Overview of crystals that contain zirconium with calculated formation energies

This table gives calculated values, not measured ones: the formation energies of 11 crystals that contain zirconium, obtained with PBE in SIESTA 5.4.2. We take the mean atomic mass from the formula, not from the calculations.

```
crystal     structure  formation energy (eV/atom)  mean atomic mass (u)
ZrHf5Ga2N2         Cm                     -1.1024                115.11
ZrHfSe4        P2_1/c                     -1.2476                 97.60
Zr3O           P6_322                     -1.4561                 72.42
ZrTiGe2         P-6m2                     -0.4101                 71.09
Zr2HfCN2         Cmcm                     -1.6549                 66.83
Zr3Hf2VN6        P3m1                     -1.7105                 63.80
ZrTaAl4          Imma                     -0.3701                 63.35
ZrWB4           P-6m2                     -0.5193                 53.05
ZrCdO3            R32                     -2.4820                 50.33
Zr3SiC4         P-43m                     -0.0960                 43.73
ZrSi2O6          C222                     -2.8107                 27.04
```

The formation energy ranges from -2.8107 eV/atom for ZrSi2O6 to -0.0960 eV/atom for Zr3SiC4. Sorting by mean atomic mass leaves the formation energy without a recognizable pattern. Among the 3 crystals that contain oxygen, the mean formation energy is -2.2496 eV/atom, against -0.8889 eV/atom for all other entries.

Some of the crystals here exist only on paper, and calculations like these do not tell which of them can be made.